### Table of crystals that contain zinc with minimum direct gap, formation energy and mean nearest-neighbour distance

The table lists minimum direct gap, formation energy and mean nearest-neighbour distance for 15 crystals that contain zinc. I calculated all values with vdW-DF-cx in SIESTA.

| crystal | minimum direct gap (eV) | formation energy (eV/atom) | mean nearest-neighbour distance (Å) |
|---|---|---|---|
| ZnWO4 (P2/c) | 2.80 | −2.10 | 1.8852 |
| Mg3ZnO4 (Pmm2) | 2.76 | −2.51 | 2.0251 |
| MgZnSeS (P3m1) | 2.08 | −1.09 | 2.4162 |
| MgZnTeSe (R3m) | 1.74 | −0.78 | 2.5379 |
| ZnAg2SnS4 (I-4) | 0.43 | −0.50 | 2.3972 |
| Zn2GaCuTe4 (I-42m) | 0.67 | −0.23 | 2.5986 |
| Sr2ZnCu2S2O2 (I4/mmm) | 1.35 | −1.72 | 2.3178 |
| ZrZnCu2Se4 (I-42m) | 0.81 | −0.54 | 2.4575 |
| Cs4ZnHgCl8 (Pm) | 3.13 | −1.92 | 2.6989 |
| Cu2ZnSnS4 (I-4) | 0.16 | −0.60 | 2.3199 |
| ZnBe3Te2S2 (R3m) | 2.00 | −0.58 | 2.2797 |
| Mg3Zn2CdO6 (Pm) | 1.28 | −2.08 | 2.0005 |
| ZnCdP4 (F222) | 1.63 | −0.09 | 2.3333 |
| Mg3Zn2CdS6 (Pm) | 2.22 | −1.18 | 2.4139 |
| Mg2Zn3Te4Se (R3m) | 0.82 | −0.54 | 2.6300 |

Where the minimum direct gap is larger, the formation energy is mostly lower. Compare ZnCdP4 and Cu2ZnSnS4. The minimum direct gap of ZnCdP4 is larger (1.63 eV against 0.16 eV), but its formation energy, −0.09 eV/atom, is higher than that of Cu2ZnSnS4, −0.60 eV/atom.

The tendency fails likewise for MgZnSeS and Mg3Zn2CdO6. Of the two, MgZnSeS has the larger minimum direct gap (2.08 eV versus 1.28 eV), but its formation energy is higher, at −1.09 eV/atom versus −2.08 eV/atom. 4 crystals contain oxygen. Their formation energy averages −2.10 eV/atom, against −0.73 eV/atom for the remaining ones. ZnCdP4 has the highest formation energy in the table, −0.09 eV/atom. Mg3ZnO4 has the lowest, −2.51 eV/atom.